### On the mean nearest-neighbour distance and minimum optical phonon frequency of crystals of space group Pm

The table below lists the mean nearest-neighbour distance and minimum optical phonon frequency of 15 crystals of space group Pm. All values were calculated with MACE-MPA-0 using MACE.

| crystal | mean nearest-neighbour distance (Å) | min. optical phonon at Γ (cm⁻¹) |
|---|---|---|
| Sc2In3B3N8 | 1.79 | −524.31 |
| AlIn5As5N | 2.48 | −226.57 |
| Sn3P2N2 | 2.22 | −34.27 |
| Ga3In3As4P2 | 2.49 | 46.07 |
| CuSnO2 | 2.05 | 55.79 |
| Nb7NiSi8 | 2.46 | 60.49 |
| Al4SbAs2P | 2.45 | 72.65 |
| Ta4NbV3C4 | 2.10 | 73.83 |
| SiGe | 2.39 | 78.03 |
| Hf3MoSi4 | 2.53 | 85.49 |
| Co2NiPdGe4 | 2.38 | 91.22 |
| MnCoSb2As2 | 2.45 | 93.55 |
| CoCuSiGe | 2.32 | 102.30 |
| Ni3IrSi4 | 2.32 | 107.33 |
| TaSi5C6 | 1.92 | 114.78 |

The minimum optical phonon frequency and the mean nearest-neighbour distance do not appear to be related in any clear way for the crystals listed here. At one end of the range lies TaSi5C6, with a minimum optical phonon frequency of 114.78 cm⁻¹, and at the other end lies Sc2In3B3N8, with a minimum optical phonon frequency of −524.31 cm⁻¹. Imaginary frequencies are given in the table with a negative sign. Their presence shows that the structure, as given, is not stable. Calculations of this kind do not show whether all of these crystals can be made, and some of them exist only on paper.